### Volume per atom, band gap and effective hole mass of crystals of space group P2/m

For 10 crystals of space group P2/m, the table gives volume per atom, band gap and effective hole mass. The values come from PBE+D3(BJ) calculations that I run in the unnamed plane-wave code.

| crystal | volume per atom (Å³) | band gap (eV) | hole mass (mₑ) |
|---|---|---|---|
| TaSbF8 | 15.53 | 2.4 | 1.349 |
| Al2PBrCl2 | 26.34 | 1.9 | 1.268 |
| PtSnS4 | 20.07 | 0.7 | 0.495 |
| ZrPtS4 | 19.72 | 0.6 | 0.531 |
| ZrHfS4 | 21.73 | 0.7 | 0.636 |
| HfPtSe2S2 | 21.46 | 0.5 | 0.508 |
| Bi4Se3S3 | 26.93 | 0.3 | 0.202 |
| CaCdBr4 | 30.43 | 3.0 | 1.020 |
| ZrPtSe2S2 | 21.30 | 0.4 | 0.480 |
| HfPtS4 | 19.84 | 0.7 | 0.579 |

TaSbF8 has the largest effective hole mass in the table, 1.349 mₑ, and Bi4Se3S3 the smallest, 0.202 mₑ. Crystals with a larger effective hole mass mostly have a larger band gap as well, though not without exception. Against this tendency, ZrPtS4 has a larger effective hole mass than PtSnS4 (0.531 mₑ against 0.495 mₑ) and yet a smaller band gap (0.6 eV against 0.7 eV). Averaged over the crystals that contain sulfur, 7 in all, the effective hole mass is 0.490 mₑ. For the rest it is 1.212 mₑ. Keep in mind that PBE+D3(BJ) tends to give smaller band gaps than measurements do.